Using GPAW 26.7.0 and r2SCAN+D3(BJ), I worked out the minimum direct gap and density of 8 crystals of space group R3m. The results are gathered in the table.

```json
[
  {"crystal": "GaTlTeSe", "minimum direct gap (eV)": 0.3, "density (g/cm³)": 6.7},
  {"crystal": "SnSeS", "minimum direct gap (eV)": 0.6, "density (g/cm³)": 5.3},
  {"crystal": "Cd2TeSe", "minimum direct gap (eV)": 0.7, "density (g/cm³)": 5.7},
  {"crystal": "InTe", "minimum direct gap (eV)": 0.8, "density (g/cm³)": 5.7},
  {"crystal": "ZrSeS", "minimum direct gap (eV)": 1.2, "density (g/cm³)": 4.7},
  {"crystal": "GaInS2", "minimum direct gap (eV)": 1.5, "density (g/cm³)": 4.3},
  {"crystal": "MoS2", "minimum direct gap (eV)": 1.8, "density (g/cm³)": 5.0},
  {"crystal": "Al2TeSe", "minimum direct gap (eV)": 1.9, "density (g/cm³)": 3.9}
]
```

The density and the minimum direct gap largely move against each other: the higher the one, the smaller the other, as a rule. InTe and SnSeS break the pattern. With 5.7 g/cm³, InTe has the higher density (against 5.3 g/cm³ for SnSeS), while its minimum direct gap of 0.8 eV is larger than the 0.6 eV of SnSeS. GaTlTeSe has the highest density here (6.7 g/cm³), while Al2TeSe sits at the other end with 3.9 g/cm³.